Calculated formation energy, density and volume per atom for crystals of space group P3m1

This table covers 13 crystals of space group P3m1. Its columns give the formation energy, density and volume per atom. The numbers come from PBEsol calculations run in VASP. One column is different from the others. The mean atomic mass comes from the formula, not from the calculations. Not every crystal here has been made. Some exist only on paper, and calculations of this kind cannot tell us which ones can be.

```
crystal     formation energy (eV/atom)  density (g/cm³)  mean atomic mass (u)  volume per atom (Å³)
SiPb7                             0.40              8.1                184.81                  38.0
GePb5                             0.32              8.1                184.77                  37.9
SiSn7                             0.07              5.4                107.38                  32.8
In4Sb3P                          −0.06              5.5                106.94                  32.2
Sc3Ta2                            0.19              8.1                 99.35                  20.4
MgFeTe2                          −0.14              4.7                 83.84                  29.6
Cd8Se3S5                         −0.59              5.2                 81.03                  26.1
Al2InSbAs2                       −0.24              4.6                 73.40                  26.7
Ta2SiSnC4                         0.36              8.5                 69.59                  13.6
In5BN6                            0.09              6.6                 55.75                  14.0
YAlIn2N4                         −0.66              5.6                 50.19                  14.8
TiVMo2N4                         −1.06              7.6                 43.34                   9.4
Mg2ZnCdO4                        −1.95              4.7                 36.30                  12.9
```

The formation energy is highest for SiPb7. Its value is 0.40 eV/atom. The formation energy is lowest for Mg2ZnCdO4. Its value is −1.95 eV/atom. The formation energy and the mean atomic mass tend to move together. Where the formation energy is higher, the mean atomic mass is usually higher too. A few crystals may not follow this. Not every crystal follows this trend. Compare Ta2SiSnC4 with In4Sb3P. Ta2SiSnC4 has the higher formation energy of the two, 0.36 eV/atom against −0.06 eV/atom. Yet its mean atomic mass is lower, 69.59 u against 106.94 u. Let us compare averages. The 3 crystals that contain silicon have a mean formation energy of 0.28 eV/atom. The rest have a mean formation energy of −0.41 eV/atom.